## Results of a calculation of ionisation energy, minimum direct gap and electron affinity for films with (11-20) faces

For this numerical experiment the ionisation energy, minimum direct gap and electron affinity of 15 films with (11-20) faces were calculated with PBE+D3, using CP2K, and the results are collected in the following table.

| crystal | crystal structure | film | ionisation energy (eV) | minimum direct gap (eV) | electron affinity (eV) |
|---|---|---|---|---|---|
| SiGeSn2(11-20) | R3m | 8.6 Å, H-capped | 4.3 | 1.1 | 3.4 |
| LaLuO3(11-20) | P3m1 | 3.8 Å | 4.4 | 3.0 | 1.6 |
| Ge2SnPb(11-20) | P3m1 | 8.9 Å | 4.5 | 0.6 | 4.3 |
| Si2GeSnC2(11-20) | P3m1 | 3.5 Å | 4.5 | 0.8 | 4.0 |
| CdPbS2(11-20) | R-3m | 8.0 Å | 4.7 | 1.5 | 3.5 |
| Ga2In2SbAsN2(11-20) | – | 8 Å, Sb at the surface | 4.8 | 0.4 | 4.4 |
| Ga2AsN(11-20) | R3m | 7.3 Å | 4.9 | 0.6 | 4.4 |
| GaInSbP(11-20) | R3m | 6.4 Å | 4.9 | 0.6 | 4.5 |
| InSb(11-20) | wurtzite | 4.7 Å | 5.0 | 1.4 | 3.6 |
| GaInAsN(11-20) | – | 8 Å, As at the surface | 5.1 | 0.6 | 4.5 |
| HgCdTe2(11-20) | P3m1 | 9.2 Å | 5.2 | 1.2 | 4.0 |
| Ga2In2AsPN2(11-20) | – | 8 Å, P at the surface | 5.2 | 0.6 | 4.7 |
| CdHgSeS(11-20) | R3m | 6.5 Å | 5.6 | 1.2 | 4.4 |
| Zn3SeS2(11-20) | P3m1 | 5.8 Å | 5.8 | 2.3 | 3.5 |
| BaGeF6(11-20) | R-3m | 11.2 Å | 9.0 | 5.4 | 3.6 |

As a rule, though not without exceptions, the crystals with a larger electron affinity are those with a smaller minimum direct gap. An exception to the trend appears when BaGeF6(11-20) is compared with SiGeSn2(11-20). The electron affinity of BaGeF6(11-20), 3.6 eV, is larger than that of SiGeSn2(11-20), 3.4 eV, and still its minimum direct gap is larger, 5.4 eV against 1.1 eV. A second departure from this tendency appears for Ga2In2AsPN2(11-20) and Ga2In2SbAsN2(11-20): although Ga2In2AsPN2(11-20) has the larger electron affinity (4.7 eV against 4.4 eV), its minimum direct gap of 0.6 eV is larger than the 0.4 eV found for Ga2In2SbAsN2(11-20).